### Films that contain phosphorus: band gap and surface energy

The values in the following table, the band gap and surface energy of 16 films that contain phosphorus, were obtained from PBEsol calculations in VASP.

```
crystal,crystal structure,film,band gap (eV),surface energy (J/m²)
Al5AsP4(100),I-4,8.7 Å,0.53,1.5
MgNi2P(100),Pnma,12.8 Å,0.00,1.6
NbPS(001),Immm,6.0 Å,0.00,1.6
Zn2PI(11-20),P3m1,8.1 Å,1.89,0.3
Al4GaSb3P2(11-20),R3m,8.3 Å,0.74,0.6
Al6Sb3As2P(010),Cm,12.5 Å,0.59,0.6
Ga2In3As3P2(11-20),R3m,4.1 Å,1.60,0.5
GaInP2(110),Pmn2_1,10.7 Å,1.17,1.0
TiMoP2(010),Imm2,9.8 Å,0.00,2.7
GaIn3P4(010),Cm,6.1 Å,1.14,0.7
Ni6Ge2P(10-10),P-62m,15.9 Å,0.00,1.9
AlInAsP(100),Pmn2_1,8.2 Å,1.29,0.7
Al3AsPN(11-20),P3m1,5.5 Å,0.58,0.7
Al3AsP2(010),Imm2,11.7 Å,0.96,1.0
Al4SbAsP2(11-20),R3m,6.0 Å,0.00,0.8
Al4InAs2P3(100),Imm2,8.0 Å,1.07,0.8
```

- Among these crystals, Zn2PI(11-20) has the lowest surface energy, 0.3 J/m², and TiMoP2(010) the highest, 2.7 J/m².
- On the whole, the band gap is smaller where the surface energy is higher, although the rule is not strict.
- One exception is GaInP2(110), which has a higher surface energy than Al6Sb3As2P(010) (1.0 J/m² against 0.6 J/m²) but a larger band gap (1.17 eV against 0.59 eV).
- Another counterexample follows from comparing Al5AsP4(100) with Al4SbAsP2(11-20). Although the surface energy of Al5AsP4(100) is higher (1.5 J/m² against 0.8 J/m²), the band gap of Al5AsP4(100) is larger, with 0.53 eV compared with 0.00 eV for Al4SbAsP2(11-20).